## Overview of formation energy, mean nearest-neighbour distance and maximum zone-centre phonon frequency without LO shift in crystals that contain lead

This page collects the formation energy, mean nearest-neighbour distance and maximum zone-centre phonon frequency without LO shift of 9 crystals that contain lead, as calculated with PBE in CP2K.

```
crystal             formation energy (eV/atom)  mean nearest-neighbour distance (Å)  max. phonon at Γ, no LO shift (cm⁻¹)
PbTiO3 (R3m)                            -2.298                                2.003                                 571.1
Ca2PbBr6 (P-3m1)                        -1.742                                3.101                                 183.2
Zn2GePbO6 (R3)                          -1.182                                1.991                                 588.6
Zr2Pb3Se7 (I4/mmm)                      -0.705                                2.754                                 235.2
Cd2PbSe3 (P-3m1)                        -0.523                                2.920                                 152.3
HgPb3Se4 (R-3m)                         -0.436                                3.047                                 143.0
ZnPbSbP (Pmm2)                           0.046                                2.571                                 261.7
AgPb (CsCl type)                         0.098                                3.187                                  71.7
SnPb3 (R3m)                              0.191                                2.997                                 132.9
```

A higher maximum zone-centre phonon frequency without LO shift tends to go with a smaller mean nearest-neighbour distance, although not in every case. One exception is Ca2PbBr6 against SnPb3: Ca2PbBr6 has the higher maximum zone-centre phonon frequency without LO shift (183.2 cm⁻¹ against 132.9 cm⁻¹), yet its mean nearest-neighbour distance is larger, at 3.101 Å compared with 2.997 Å. The maximum zone-centre phonon frequency without LO shift ranges from 71.7 cm⁻¹ for AgPb up to 588.6 cm⁻¹ for Zn2GePbO6.